Computed density, mean nearest-neighbour distance and minimum direct gap, crystals of two elements

The table below lists the density, mean nearest-neighbour distance and minimum direct gap of 8 crystals of two elements, which we calculate with LDA in Quantum ESPRESSO 7.5. The column for mean atomic mass comes from the formula alone.

| crystal | density (g/cm³) | mean nearest-neighbour distance (Å) | minimum direct gap (eV) | mean atomic mass (u) |
|---|---|---|---|---|
| SiO2 (Ima2) | 1.89 | 1.6040 | 5.94 | 20.03 |
| SiO2 (P4_32_12) | 2.40 | 1.6096 | 5.58 | 20.03 |
| Na2O (Pn-3m) | 1.73 | 2.1312 | 0.67 | 20.66 |
| Sc2O3 (R-3) | 3.88 | 2.0332 | 4.14 | 27.58 |
| Si11Ge (C2) | 2.67 | 2.3374 | 0.54 | 31.80 |
| GaN (NiAs type) | 7.41 | 2.1095 | 2.07 | 41.87 |
| MgTe (zinc blende) | 3.91 | 2.7567 | 2.38 | 75.95 |
| RbBr (CsCl type) | 4.41 | 3.4333 | 4.27 | 82.69 |

Most crystals that have a higher mean atomic mass also show a larger mean nearest-neighbour distance. One departure is seen for Sc2O3, whose mean atomic mass of 27.58 u is higher than the 20.66 u of Na2O, while its mean nearest-neighbour distance of 2.0332 Å is smaller than the 2.1312 Å of Na2O. Of all crystals in the table, RbBr has the largest mean nearest-neighbour distance (3.4333 Å) and SiO2 (Ima2) the smallest (1.6040 Å). Compared with measurement, LDA usually gives slightly smaller volumes. The densities are then slightly too high.